## The density, effective hole mass and volume per atom of crystals that contain tungsten from calculation

Listed below are the density, effective hole mass and volume per atom of 7 crystals that contain tungsten. All values were calculated with LDA in SIESTA 5.4.2.

| crystal | structure | density (g/cm³) | hole mass (mₑ) | volume per atom (Å³) |
|---|---|---|---|---|
| W2Te3Se | C2/m | 9.9 | 1.4 | 23.3 |
| WMo3Te8 | Pmm2 | 8.5 | 1.3 | 24.2 |
| W4Te7Se | P3m1 | 9.9 | 1.2 | 23.8 |
| WMoSe4 | P-3m1 | 8.3 | 1.0 | 19.8 |
| WMoSe2S2 | P-6m2 | 7.6 | 0.7 | 18.3 |
| WMoS4 | Cm | 6.7 | 0.6 | 16.9 |
| W3MoS8 | Imm2 | 7.4 | 0.6 | 17.0 |

Crystals that contain tellurium (3 in the table) average 9.4 g/cm³ in density, the others 7.5 g/cm³. The crystals with a higher density mostly also have a larger effective hole mass. W4Te7Se runs against this tendency: its density is higher than that of WMo3Te8 (9.9 g/cm³ vs. 8.5 g/cm³), but its effective hole mass is smaller (1.2 mₑ vs. 1.3 mₑ).